**Exercise: comparing density and volume per atom across crystals of space group P4/nmm**

For this exercise, 13 crystals of space group P4/nmm were calculated with PBEsol in VASP 6.6.1, and the table gives their density and volume per atom.

```json
[
  {"crystal": "CeIr2P2", "density (g/cm³)": 12.086, "volume per atom (Å³)": 16.116},
  {"crystal": "CaLiSi", "density (g/cm³)": 1.948, "volume per atom (Å³)": 21.346},
  {"crystal": "Li2TiSiO5", "density (g/cm³)": 3.105, "volume per atom (Å³)": 10.091},
  {"crystal": "TiWSi4", "density (g/cm³)": 6.991, "volume per atom (Å³)": 13.619},
  {"crystal": "ScAlN2", "density (g/cm³)": 4.192, "volume per atom (Å³)": 9.899},
  {"crystal": "ZrTiGe", "density (g/cm³)": 6.531, "volume per atom (Å³)": 17.944},
  {"crystal": "LaCrAsO", "density (g/cm³)": 6.569, "volume per atom (Å³)": 17.811},
  {"crystal": "HfCoNiSi2", "density (g/cm³)": 8.937, "volume per atom (Å³)": 13.091},
  {"crystal": "BaSrNiAsO6", "density (g/cm³)": 6.538, "volume per atom (Å³)": 11.544},
  {"crystal": "Sb2PClO", "density (g/cm³)": 5.312, "volume per atom (Å³)": 20.378},
  {"crystal": "BaHfN2", "density (g/cm³)": 8.178, "volume per atom (Å³)": 17.453},
  {"crystal": "NdBrO", "density (g/cm³)": 6.804, "volume per atom (Å³)": 19.537},
  {"crystal": "CuCl", "density (g/cm³)": 4.298, "volume per atom (Å³)": 19.125}
]
```

If we sort the crystals by volume per atom, the density goes up and down without a clear pattern. To find the density, divide the mean atomic mass by the volume per atom. If the mass is given in u and the volume in Å³, a factor of 1.6605 converts the result to g/cm³.